This entry gives formation energy and density for 12 crystals of four elements. The values come from AM05 calculations in Quantum ESPRESSO.

```
crystal     structure  formation energy (eV/atom)  density (g/cm³)
Sc2HfGeO7          Cm                     −2.9642              5.1
La2YScO6         P3m1                     −3.3250              6.0
La2YAlO6         P3m1                     −2.9870              6.0
Y2ScAlO6        P-6m2                     −3.3546              4.6
ZrNbCN         P4/mmm                     −1.1794              7.6
HfTa2CN2         P3m1                     −1.1083             14.7
In4SbAsP2       P-42m                     −0.1496              5.2
Be2Hg2SeS3       P3m1                     −0.3928              6.1
LiYRhSb         F-43m                     −0.8386              7.5
Zn2Hg2SeS3       P3m1                     −0.3932              6.3
GaInBP3          P3m1                     −0.0176              4.2
TiWSi2Ge2        F222                     −0.3943              8.4
```

The highest formation energy is that of GaInBP3, at −0.0176 eV/atom. The lowest formation energy is that of Y2ScAlO6, at −3.3546 eV/atom. In this table, density and formation energy show no clear relation. The density is almost equal for La2YScO6 (6.0 g/cm³) and Be2Hg2SeS3 (6.1 g/cm³). The formation energy is not: −3.3250 eV/atom against −0.3928 eV/atom.